## Computed mean nearest-neighbour distance, density of states near the Fermi level and electron–phonon coupling constant of crystals of three elements

Using the unnamed code with PBEsol, we calculated the mean nearest-neighbour distance, density of states near the Fermi level and electron–phonon coupling constant of 7 crystals of three elements, and the results are collected in the table.

| crystal | mean nearest-neighbour distance (Å) | DOS within 0.2 eV of the Fermi level (states/eV per atom) | electron–phonon coupling λ |
|---|---|---|---|
| CoPtSi2 (Pmc2_1) | 2.2886 | 0.231 | 0.29 |
| Zr2CN (P4/mmm) | 2.3054 | 0.251 | 0.45 |
| AlNi2Cu (P4/mmm) | 2.4770 | 0.259 | 0.11 |
| HfTi3N4 (Pmmm) | 2.1146 | 0.378 | 0.69 |
| InNiCu2 (P4/mmm) | 2.6127 | 0.479 | 0.25 |
| GaMo2C (R3m) | 2.2570 | 0.520 | 0.43 |
| Hf2TaN3 (P-6m2) | 2.2392 | 0.572 | 0.60 |

At 0.69, the electron–phonon coupling constant of HfTi3N4 is the largest listed. AlNi2Cu sits at the other end with 0.11. Electron–phonon coupling constant and mean nearest-neighbour distance tend to move in opposite directions here: where the electron–phonon coupling constant is larger, the mean nearest-neighbour distance is usually smaller. Zr2CN and CoPtSi2 run against this tendency: Zr2CN has the larger electron–phonon coupling constant of the two (0.45 against 0.29), yet its mean nearest-neighbour distance is larger (2.3054 Å against 2.2886 Å). Of the entries, 3 contain nitrogen. Their mean electron–phonon coupling constant is 0.58, against 0.27 for the remainder.